### Density of states near the Fermi level, change in volume per atom and distance to the site's neighbours across point defects in crystals that contain palladium

Using the unnamed code with r2SCAN+D3(BJ)-ATM, we calculated the density of states near the Fermi level, change in volume per atom and distance to the site's neighbours of 6 point defects in crystals that contain palladium. The table summarises these values.

| crystal | crystal structure | defect | DOS within 0.4 eV of the Fermi level (states/eV per atom) | change in volume (%) | mean distance to neighbours (Å) |
|---|---|---|---|---|---|
| PdPtSi2 | P2_1/m | Ge-doped, −3% biaxial strain in the (010) plane, cell of 32 atoms | 0.21 | 0.407 | 2.6249 |
| SrPd2As2 | P4/mmm | 25% In | 0.33 | 6.545 | 2.7328 |
| Pd3P | Pnma | Te-doped, cell of 32 atoms | 0.36 | 2.872 | 2.6138 |
| PdBi2 | I4/mmm | As-doped, −1.2% biaxial strain in the (001) plane, cell of 27 atoms | 0.39 | -0.882 | 3.3448 |
| Ti2Pd | I4/mmm | 11.1% Pt | 0.67 | -0.108 | 2.7200 |
| Pd | fcc | Re-doped, cell of 27 atoms | 1.45 | -0.210 | 2.7053 |

There is a general tendency for the change in volume per atom to be smaller in crystals whose density of states near the Fermi level is higher. An exception appears with SrPd2As2 with 25% In and Ge-doped PdPtSi2. The change in volume per atom of SrPd2As2 with 25% In is larger (6.545 %, against 0.407 % for Ge-doped PdPtSi2), even though SrPd2As2 with 25% In has the higher density of states near the Fermi level (0.33 states/eV per atom, against 0.21 states/eV per atom). For the change in volume per atom, the two extremes are SrPd2As2 with 25% In, at 6.545 %, and As-doped PdBi2, at -0.882 %.